Films that contain silicon: work function, density of states near the Fermi level and mean nearest-neighbour distance

Calculated work function, density of states near the Fermi level and mean nearest-neighbour distance are given for 8 films that contain silicon, using r2SCAN+rVV10 as implemented in the unnamed plane-wave code.

```
crystal	crystal structure	film	work function (eV)	DOS within 0.2 eV of the Fermi level (states/eV per atom)	mean nearest-neighbour distance (Å)
Ti2CoNi2Si4(11-20)	P3m1	7.7 Å	4.5	0.553	2.29
Ni3Si(311)	Cu3Au type	5.2 Å	4.7	0.831	2.30
Si2Pb3C(100)	I-4m2	6.2 Å	4.2	0.270	2.41
Ni2PdIrSi4(010)	–	12 Å, Pd at the surface	4.3	0.351	2.32
CoPtSi4(11-20)	R-3m	3.9 Å	4.8	0.427	2.32
CoAuSi2(100)	Pmn2_1	7.0 Å	4.9	0.401	2.27
CoNi2IrSi4(010)	–	12 Å, Co at the surface	4.6	0.375	2.28
ThCoSi3(100)	I4mm	6.2 Å	4.0	0.543	2.39
```

Crystals with a larger work function tend to have a smaller mean nearest-neighbour distance. Compared with Ti2CoNi2Si4(11-20), CoPtSi4(11-20) has a larger work function (4.8 eV versus 4.5 eV) and yet a larger mean nearest-neighbour distance (2.32 Å versus 2.29 Å). Across the set, work function spans 4.0 eV (ThCoSi3(100)) to 4.9 eV (CoAuSi2(100)).